# Calculated volume per atom, density and band gap of crystals that contain carbon

Calculations with r2SCAN+rVV10 in the unnamed code gave the volume per atom, density and band gap of 18 crystals that contain carbon. These values are collected in the table. The mean atomic mass was worked out from the formula. The calculations did not produce it.

| crystal | structure | volume per atom (Å³) | density (g/cm³) | band gap (eV) | mean atomic mass (u) |
|---|---|---|---|---|---|
| HC | Pbca | 9.22 | 1.172 | 4.610 | 7 |
| SiH9C3Cl | P2_1/m | 10.77 | 1.196 | 6.377 | 8 |
| CS2 | R-3c | 25.69 | 1.640 | 3.070 | 25 |
| PH5C4SO4 | P-1 | 11.74 | 1.698 | 3.022 | 12 |
| CO2 | R-3c | 13.46 | 1.810 | 7.288 | 15 |
| H5C4SNO4 | P-1 | 9.68 | 1.866 | 3.902 | 11 |
| AsH5C4SO4 | P-1 | 11.83 | 2.097 | 2.976 | 15 |
| Se2C | R-3c | 28.82 | 3.264 | 2.305 | 57 |
| ScAl3C3 | P6_3/mmc | 11.54 | 3.330 | 0.272 | 23 |
| Si7Ge2C5 | R3m | 13.24 | 3.601 | 0.000 | 29 |
| Te2C | Pa-3 | 35.27 | 4.194 | 1.378 | 89 |
| Te2C | Pbcn | 34.11 | 4.336 | 0.904 | 89 |
| Te2C | R-3c | 33.80 | 4.376 | 1.085 | 89 |
| Te2C | Cmce | 33.38 | 4.431 | 0.536 | 89 |
| YC2 | I4/mmm | 13.80 | 4.528 | 0.000 | 38 |
| SiGe2C3 | P3m1 | 11.33 | 5.116 | 1.711 | 35 |
| Si3Ge2Sn3C4 | P3m1 | 16.72 | 5.244 | 0.000 | 53 |
| Te2C | CdI2 type | 21.05 | 7.026 | 0.000 | 89 |

Crystals with a larger band gap mostly have a lower density. Check SiGe2C3 and Si7Ge2C5 for yourself. SiGe2C3 has the larger band gap (1.711 eV, against 0.000 eV for Si7Ge2C5), yet its density (5.116 g/cm³) is higher than that of Si7Ge2C5 (3.601 g/cm³). Averaged over the 5 crystals that contain hydrogen, the band gap is 4.177 eV. Averaged over the others, it is 1.427 eV.